# Surface energy, density of states near the Fermi level, mean nearest-neighbour distance and work function of films with (100) faces

Here we consider 15 films with (100) faces and report their surface energy, density of states near the Fermi level, mean nearest-neighbour distance and work function, which were calculated at the r2SCAN level with the unnamed code.

| crystal | crystal structure | film | surface energy (J/m²) | DOS within 0.2 eV of the Fermi level (states/eV per atom) | mean nearest-neighbour distance (Å) | work function (eV) |
|---|---|---|---|---|---|---|
| LaPd2Sb2(100) | P4/nmm | 9.3 Å | 0.786 | 0.515 | 2.73 | 4.204 |
| CoNi2Si6(100) | I4/mmm | 5.7 Å | 1.729 | 0.494 | 2.29 | 5.066 |
| YCu2(100) | Imma | 8.5 Å | 1.436 | 0.587 | 2.57 | 3.671 |
| W2MoSi4Ge2(100) | Fmm2 | 4.6 Å | 2.020 | 0.507 | 2.55 | 4.710 |
| TaWN2(100) | Imm2 | 5.8 Å | 2.574 | 0.578 | 2.09 | 4.614 |
| TiSi(100) | Pnma | 9.8 Å | 2.471 | 0.494 | 2.45 | 2.921 |
| NiRu2Si6(100) | Immm | 7.7 Å | 1.421 | 0.367 | 2.32 | 4.949 |
| WP2(100) | C2/m | 11.1 Å | 1.638 | 0.397 | 2.41 | 4.769 |
| SrCu2O3(100) | Pmmn | 9.9 Å | 1.038 | 0.515 | 1.99 | 4.242 |
| Zr2Sb(100) | I4/mmm | 6.1 Å | 1.585 | 1.315 | 2.91 | 3.555 |
| Nb8Au(100) | I4/mmm | 4.8 Å | 2.754 | 0.804 | 2.71 | 3.604 |
| WGe2(100) | I4/mmm | 14.9 Å | 2.066 | 0.463 | 2.65 | 4.883 |
| WMo5(100) | P2/m | 5.4 Å | 3.354 | 1.109 | 2.52 | 3.978 |
| ZrNi2Si2(100) | I4/mmm | 7.5 Å | 2.430 | 0.802 | 2.34 | 4.618 |
| TiMoN(100) | Imma | 4.1 Å | 2.100 | 0.809 | 2.02 | 3.528 |

Among these crystals, Zr2Sb(100) has the largest mean nearest-neighbour distance, at 2.91 Å, while SrCu2O3(100) has the smallest, at 1.99 Å. For these crystals, the mean nearest-neighbour distance and the work function appear to vary independently of one another. The crystals YCu2(100) and W2MoSi4Ge2(100) have nearly the same mean nearest-neighbour distance, 2.57 Å and 2.55 Å, yet their work functions differ clearly, at 3.671 eV and 4.710 eV.